# Calculated distance to the site's neighbours, change in volume per atom and density of states near the Fermi level of point defects in crystals that contain silicon

Each row of the table corresponds to one of 12 point defects in crystals that contain silicon and gives its distance to the site's neighbours, change in volume per atom and density of states near the Fermi level. The values were calculated with PBEsol using VASP 6.6.1.

```
crystal,crystal structure,defect,mean distance to neighbours (Å),change in volume (%),DOS within 0.4 eV of the Fermi level (states/eV per atom)
NiSi,P2_13,25% Al,2.5175,10.98,0.39
CoNiSi4,Pmmn,"Zn-doped, cell of 24 atoms",2.4459,3.83,0.27
Ta2Si,I4/mcm,25% Hf,3.0361,3.02,0.56
Co3NiSi4,R3,"Au-doped, cell of 32 atoms",2.6176,2.67,0.37
Co3Si,P6_3/mmc,"Mn-doped, cell of 24 atoms",2.4408,0.70,1.28
Si3Ge2C,P3m1,"Ga-doped, cell of 24 atoms",1.9984,0.22,0.17
TiNbSi2,Immm,"25% As, +0.5% biaxial strain in the (001) plane",2.7976,0.18,0.52
Zr6Co4Si5Ge,Cm,16.7% Sc,3.0515,0.04,0.74
Si3C,P-4m2,"3.33% P, +1.2% biaxial strain in the (001) plane",2.2582,-0.62,0.11
ZrPt3Si4,Pm,"Ta-doped, −3% biaxial strain in the (001) plane, cell of 32 atoms",2.7152,-0.63,0.45
TaIrSi,Pnma,"Fe-doped, cell of 24 atoms",2.3279,-1.22,0.37
SiGe5Sn4,R3m,20% N,2.3708,-7.91,0.26
```

The densities of states near the Fermi level and distances to the site's neighbours in the table broadly rise together, so that a crystal with a higher density of states near the Fermi level usually also has a larger distance to the site's neighbours. Set against Ta-doped ZrPt3Si4, Mn-doped Co3Si breaks the pattern: with 1.28 states/eV per atom its density of states near the Fermi level is higher than the 0.45 states/eV per atom of Ta-doped ZrPt3Si4, but with 2.4408 Å its distance to the site's neighbours is smaller than the 2.7152 Å of Ta-doped ZrPt3Si4. Among the crystals listed, the largest distance to the site's neighbours belongs to Zr6Co4Si5Ge with 16.7% Sc (3.0515 Å) and the smallest distance to the site's neighbours to Ga-doped Si3Ge2C (1.9984 Å).